**Elastic constant C44 and transverse speed of sound for a set of crystals that contain niobium**

Listed here are 12 crystals that contain niobium with their elastic constant C44 and transverse speed of sound, calculated with SevenNet-l3i5 in SevenNet 0.13.0.

```
crystal             C44 (GPa)  transverse speed of sound (km/s)
HfTaNbC3 (I4mm)         130.4                               3.8
NbVMo (I4mm)             22.2                               1.8
Zr2NbCN2 (I4mm)          96.9                               4.1
HfNbSiC (R3m)            95.3                               3.1
Mg4NbInO8 (I-4)          41.6                               2.8
TiTaNbN3 (I4mm)          48.5                               2.9
TiTaNbC3 (I4mm)         134.3                               4.4
HfTi4NbN6 (P3m1)        144.2                               4.0
Hf2TiNbN4 (I-4m2)        76.3                               3.2
NbMoN2 (P3m1)           100.2                               3.7
NbAlPb2O6 (P4/mmm)       91.4                               3.3
NbCo6Mo (P-6m2)          53.4                               2.4
```

The transverse speed of sound is highest for TiTaNbC3 and lowest for NbVMo. The transverse speed of sound and the elastic constant C44 tend to rise together. The tendency does not hold for Zr2NbCN2 and HfTaNbC3. Although the transverse speed of sound of Zr2NbCN2 is higher (4.1 km/s against 3.8 km/s), its elastic constant C44 is lower (96.9 GPa against 130.4 GPa).